Results for crystals of space group R3m: volume per atom and density

The following table holds results for 13 crystals of space group R3m, namely their volume per atom and density. These were computed with MACE-MPA-0 in MACE. The mean atomic mass is taken from the formula of each crystal and does not come from the calculations.

```
crystal	volume per atom (Å³)	density (g/cm³)	mean atomic mass (u)
Ti2O3	11.1	4.316	28.75
MgSeO	16.4	4.015	39.76
Al2AsP	21.9	3.026	39.96
Zr2HfTi2N5	11.1	7.888	52.67
Hf2Ti2NbC5	11.4	8.808	60.57
HfTiNO	11.0	9.666	64.09
ZnSe	23.8	5.043	72.18
LiAlTe2	30.1	3.981	72.28
Ga5Sb3As2	27.4	5.235	86.37
Ga2BiP	26.8	5.886	94.85
HfTaCN	11.4	14.046	96.36
GaIn4Sb5	34.9	5.421	113.78
ZnHgTeSe	30.2	6.485	118.14
```

The mean atomic mass mostly follows the volume per atom, so that a larger volume per atom tends to come with a higher mean atomic mass. One exception is MgSeO compared with HfTiNO: its volume per atom is larger, 16.4 Å³ against 11.0 Å³, but its mean atomic mass of 39.76 u is lower than the 64.09 u of HfTiNO. Among the crystals, 4 contain titanium. Their mean volume per atom is 11.2 Å³, compared with 24.8 Å³ for the remaining ones. The largest volume per atom in the table belongs to GaIn4Sb5 (34.9 Å³), and the smallest to HfTiNO (11.0 Å³). Compare LiAlTe2 and ZnHgTeSe: the volume per atom is nearly equal (30.1 Å³ and 30.2 Å³), yet the mean atomic mass differs clearly (72.28 u and 118.14 u).